Crystals of space group C2/m: formation energy and mean nearest-neighbour distance

Below are 6 crystals of space group C2/m. Their formation energy and mean nearest-neighbour distance were calculated using r2SCAN+D3(BJ) as implemented in VASP 6.6.1.

```
crystal     formation energy (eV/atom)  mean nearest-neighbour distance (Å)
AlB3Sb4                          0.379                                2.223
AlB3As4                          0.006                                2.081
AlB3P4                          −0.025                                1.916
RuSe4                           −0.202                                2.424
Bi4Te3S3                        −0.318                                2.851
HfSn3Se2S6                      −0.808                                2.579
```

Bi4Te3S3 has the largest mean nearest-neighbour distance in the table (2.851 Å), and AlB3P4 the smallest mean nearest-neighbour distance (1.916 Å). The formation energy generally runs against the mean nearest-neighbour distance: where one is larger, the other is usually lower. One exception is AlB3Sb4, whose mean nearest-neighbour distance of 2.223 Å is larger than the 1.916 Å of AlB3P4, whilst its formation energy, 0.379 eV/atom, is higher than −0.025 eV/atom. The mean nearest-neighbour distance increases step by step along AlB3P4 1.916 Å, AlB3As4 2.081 Å, AlB3Sb4 2.223 Å, in which only one element changes down its group.